Here we collect the distance to the site's neighbours, substitution energy and change in volume per atom of 8 bismuth-doped crystals that contain sulfur. The values come from calculations with r2SCAN, run in the unnamed code.

| crystal | crystal structure | defect | mean distance to neighbours (Å) | substitution energy (eV) | change in volume (%) |
|---|---|---|---|---|---|
| BaNbS3 | P6_3/mmc | Bi-doped, cell of 30 atoms | 2.7526 | 3.1 | 4.696 |
| AgCSN | Pnnm | Bi-doped, cell of 32 atoms | 2.2314 | 2.1 | 3.395 |
| SiS2 | I-42d | Bi-doped, cell of 48 atoms | 2.5861 | 2.8 | 2.980 |
| Cu2ZnSnS4 | I-42m | Bi-doped, cell of 32 atoms | 2.6701 | 2.4 | 2.728 |
| Zn3TeSeS | P3m1 | Bi-doped, cell of 36 atoms | 2.6846 | 3.1 | 2.626 |
| Mg2InAgS4 | I-42m | Bi-doped, cell of 40 atoms | 2.7748 | 4.7 | 2.341 |
| Sc2S3 | Fddd | Bi-doped, cell of 40 atoms | 2.9733 | 4.1 | 1.799 |
| Zn3SeS2 | P3m1 | Bi-doped, cell of 48 atoms | 2.5990 | 3.2 | 1.292 |

- Of all crystals here, Bi-doped BaNbS3 has the largest change in volume per atom, with 4.696 %. At the other end is Bi-doped Zn3SeS2, with 1.292 %.
- In most cases, a larger change in volume per atom comes with a lower substitution energy.
- Bi-doped BaNbS3 and Bi-doped Cu2ZnSnS4 go against this trend. Bi-doped BaNbS3 has the larger change in volume per atom of the two, 4.696 % against 2.728 %. Yet its substitution energy is higher: 3.1 eV against 2.4 eV.
- This is not the only exception. For Bi-doped Mg2InAgS4 and Bi-doped Zn3SeS2, the change in volume per atom is 2.341 % and 1.292 %, so Bi-doped Mg2InAgS4 has the larger change in volume per atom. The substitution energy is 4.7 eV for Bi-doped Mg2InAgS4 and 3.2 eV for Bi-doped Zn3SeS2, so the substitution energy of Bi-doped Mg2InAgS4 is higher.

All defects are neutral, and their energies refer to exchange of atoms with the pure elements.